Below you find the band gaps for 10 crystals with the rock-salt structure. The numbers are calculated values. We used LAK in VASP 6.6.1. The structures used here come from an earlier relaxation with PBE. The mean atomic mass is listed for comparison. It is worked out from the formula alone.

```
crystal,band gap (eV),mean atomic mass (u)
NiSb,0.00,90.2
CuO,0.00,39.8
CdAs,0.00,93.7
ZrN,0.00,52.6
TaC,0.00,96.5
AgF,0.23,63.4
CdO,0.24,64.2
ScN,0.57,29.5
SrTe,2.26,107.6
KI,4.33,83.0
```

Knowing the mean atomic mass of a crystal in this table does not tell you much about its band gap.